Calculations with PET-OMAD-S+D3(BJ) in UPET 0.3.1 give the volume per atom and density shown here. The set holds 10 crystals that contain titanium. The formula fixes the mean atomic mass. It is not an output of the calculations.

```
crystal     structure  volume per atom (Å³)  density (g/cm³)  mean atomic mass (u)
BaTi2PbO6        Amm2                12.204            7.297                    54
Ba2TiSnO6      P4/mmm                13.031            6.846                    54
BaCaHfTiO6        I-4                12.417            6.683                    50
HfTi3O8            P2                10.416            5.980                    38
Sr2TiSnO6      P4/mmm                12.337            5.893                    44
BaSrTi2O6        Amm2                11.937            5.796                    42
KLaTi2O6        Fm-3m                11.558            5.312                    37
TiGeO4          I-4m2                10.897            4.686                    31
TiSiC2            R3m                11.390            3.644                    25
TiSi3C4          P3m1                10.777            3.470                    23
```

As a rule, a higher density goes with a higher mean atomic mass. Some crystals may not follow it. Not every crystal fits. HfTi3O8 has a higher density than Sr2TiSnO6 (5.980 g/cm³ against 5.893 g/cm³), but a lower mean atomic mass (38 u against 44 u). At the top of the range is BaTi2PbO6, with the highest density: 7.297 g/cm³. At the bottom is TiSi3C4, with 3.470 g/cm³. Group the crystals by whether they contain barium. There are 4 that do, with a mean density of 6.655 g/cm³. The others have a mean of 4.831 g/cm³.